# Calculated change in volume per atom and distance to the site's neighbours for tin-doped crystals that contain phosphorus

Entries: 14 tin-doped crystals that contain phosphorus. Columns: change in volume per atom and distance to the site's neighbours, as calculated with SevenNet-0 in SevenNet.

```
crystal      crystal structure                      defect  change in volume (%)  mean distance to neighbours (Å)
BPO4                       I-4  Sn-doped, cell of 30 atoms                 7.385                            1.948
CuPN2                    I-42d  Sn-doped, cell of 40 atoms                 3.920                            2.046
ZrP2S6                  P4_2/m  Sn-doped, cell of 36 atoms                 7.670                            2.484
AlGa2P3                   P3m1  Sn-doped, cell of 24 atoms                 1.887                            2.539
Al2GaP3                   P3m1  Sn-doped, cell of 24 atoms                 1.911                            2.545
AlGa3P4                   Pmm2  Sn-doped, cell of 32 atoms                 1.398                            2.550
AlP                   wurtzite  Sn-doped, cell of 36 atoms                 1.228                            2.553
Al4Ga2As3P3                 Pm  Sn-doped, cell of 24 atoms                 1.277                            2.596
Al4As3P                   Amm2  Sn-doped, cell of 32 atoms                 1.156                            2.608
Ga3SbAsP                  P3m1  Sn-doped, cell of 24 atoms                -0.349                            2.609
Al4SbAsP2                   Pm  Sn-doped, cell of 32 atoms                 1.206                            2.623
In2AsP                     R3m  Sn-doped, cell of 28 atoms                 1.734                            2.764
Mo2As3P                     Cm  Sn-doped, cell of 36 atoms                 1.450                            2.777
In2SbP                    P3m1  Sn-doped, cell of 36 atoms                 0.490                            2.779
```

Sn-doped In2SbP has the largest distance to the site's neighbours (2.779 Å), Sn-doped BPO4 the smallest (1.948 Å). As a rule, though not without exceptions, a crystal with a larger change in volume per atom has a smaller distance to the site's neighbours.

The comparison between Sn-doped In2AsP and Sn-doped AlP breaks the pattern. The change in volume per atom is 1.734 % for Sn-doped In2AsP and 1.228 % for Sn-doped AlP, but the distance to the site's neighbours of Sn-doped In2AsP, 2.764 Å, is larger than the 2.553 Å found for Sn-doped AlP. A further exception: Sn-doped Mo2As3P has the larger change in volume per atom (1.450 % against 1.156 %), yet its distance to the site's neighbours is larger than that of Sn-doped Al4As3P (2.777 Å against 2.608 Å). The 6 crystals that contain arsenic have a mean distance to the site's neighbours of 2.663 Å. The others average 2.430 Å.